Using LAMMPS 22 Jul 2025 with Stillinger-Weber, we calculated the density and volume per atom of 8 crystals of two elements. The table summarizes the values.

| crystal | structure | density (g/cm³) | volume per atom (Å³) |
|---|---|---|---|
| HgS | R3m | 7.69 | 25.1 |
| CdTe | P6_3mc | 5.86 | 34.0 |
| CdTe | wurtzite | 5.86 | 34.0 |
| CdTe | zinc blende | 5.79 | 34.4 |
| ZnSe | P6_222 | 5.54 | 21.6 |
| ZnSe | P3m1 | 5.26 | 22.8 |
| CdS | P3m1 | 4.83 | 24.8 |
| ZnS | P3m1 | 4.10 | 19.7 |

- The volume per atom and the density mostly move in the same direction. A crystal with a larger volume per atom usually also has a higher density.
- Compare CdTe (zinc blende) and HgS: the volume per atom is larger for CdTe (zinc blende) (34.4 Å³ as opposed to 25.1 Å³), yet the density of CdTe (zinc blende) is lower, at 5.79 g/cm³ against 7.69 g/cm³.
- Mean atomic mass in u divided by volume per atom in Å³, times 1.6605, gives the density in g/cm³.
- Averaged over the 3 crystals that contain zinc, the density is 4.97 g/cm³, compared with 6.01 g/cm³ for the rest.
- Although HgS and CdS share almost the same volume per atom (25.1 Å³ against 24.8 Å³), the density of HgS is 7.69 g/cm³ and that of CdS is 4.83 g/cm³.